I calculated the effective electron mass, minimum direct gap, volume per atom and density of 8 crystals that contain oxygen with PBEsol in VASP 6.6.1, and the table below lists the results.

| crystal | electron mass (mₑ) | minimum direct gap (eV) | volume per atom (Å³) | density (g/cm³) |
|---|---|---|---|---|
| Zr3HfO8 (Cm) | 2.422 | 4.7 | 14.601 | 5.50 |
| LaSc3O6 (P3m1) | 1.233 | 3.5 | 12.150 | 5.05 |
| HfSiO4 (C2/c) | 0.704 | 4.3 | 18.563 | 4.03 |
| Y2ZrSiO7 (Cm) | 0.493 | 4.8 | 14.475 | 4.27 |
| ScAgO2 (R3m) | 0.454 | 1.9 | 12.921 | 5.94 |
| Ca5S4O (I4/mmm) | 0.433 | 2.1 | 20.869 | 2.74 |
| Li2HgGeO4 (C222_1) | 0.383 | 1.5 | 12.607 | 5.78 |
| ZrGe2O6 (Immm) | 0.241 | 0.9 | 9.905 | 6.19 |

Of all entries, ZrGe2O6 comes out with the highest density (6.19 g/cm³), while Ca5S4O has the lowest (2.74 g/cm³). Where the density is higher, the volume per atom tends to be smaller, with some exceptions. An exception I find is ScAgO2, whose density (5.94 g/cm³) is higher than that of LaSc3O6 (5.05 g/cm³) while its volume per atom (12.921 Å³) is larger than that of LaSc3O6 (12.150 Å³). The higher density of ScAgO2 compared with LaSc3O6 is explained by its heavier atoms, 46.21 u on average against 36.98 u. That more than makes up for its larger volume per atom.